This screening covers 12 point defects in crystals that contain titanium. For each crystal, the maximum atomic spin moment and maximum gap near the Fermi level were computed at the r2SCAN level using VASP. All calculations start from structures that PBEsol had already relaxed.

| crystal | crystal structure | defect | max. spin moment of an atom (μB) | max. gap near the Fermi level (eV) |
|---|---|---|---|---|
| TiMnO3 | R3c | V-doped, cell of 40 atoms | 4.4 | 0.4 |
| TiSi2O6 | C222 | 16.7% N | 0.6 | 2.9 |
| SrTiO3 | cubic perovskite | Ti vacancy, cell of 34 atoms | 0.3 | 2.6 |
| TiSiO4 | F-43m | Ti vacancy, cell of 23 atoms | 0.7 | 2.3 |
| HfTi3O8 | P2 | 12.5% F | 0.5 | 3.1 |
| Ti4Bi2O11 | C2/m | V-doped, cell of 34 atoms | 0.9 | 1.7 |
| CaTiSiO5 | C2/c | Ca vacancy, cell of 31 atoms | 0.5 | 2.8 |
| HfTiO4 | Pmn2_1 | Sc-doped, cell of 24 atoms | 0.1 | 3.8 |
| Ba3ZrTi2O9 | Cmm2 | Ba vacancy (site 2 of 2), cell of 29 atoms | 0.2 | 2.6 |
| CdTiO3 | R-3 | 16.7% N | 0.5 | 1.8 |
| HfTi2VO8 | P2/m | O interstitial, cell of 25 atoms | 1.0 | 0.8 |
| Ba2SrTi3O9 | Amm2 | O vacancy (site 1 of 6), cell of 29 atoms | 0.3 | 2.3 |

Crystals with a larger maximum gap near the Fermi level tend to have a smaller maximum atomic spin moment. The trend is not strict. The trend does not hold for TiSi2O6 with 16.7% N and the O vacancy in Ba2SrTi3O9. TiSi2O6 with 16.7% N has a larger maximum gap near the Fermi level than the O vacancy in Ba2SrTi3O9 (2.9 eV and 2.3 eV). Its maximum atomic spin moment of 0.6 μB is still larger than the 0.3 μB of the O vacancy in Ba2SrTi3O9. HfTi3O8 with 12.5% F and the Ba vacancy in Ba3ZrTi2O9 form another exception. The maximum gap near the Fermi level of HfTi3O8 with 12.5% F (3.1 eV) is larger than that of the Ba vacancy in Ba3ZrTi2O9 (2.6 eV). The maximum atomic spin moment of HfTi3O8 with 12.5% F (0.5 μB) is, however, larger than that of the Ba vacancy in Ba3ZrTi2O9 (0.2 μB). Of all crystals listed, V-doped TiMnO3 has the largest maximum atomic spin moment (4.4 μB). Sc-doped HfTiO4 has the smallest maximum atomic spin moment (0.1 μB).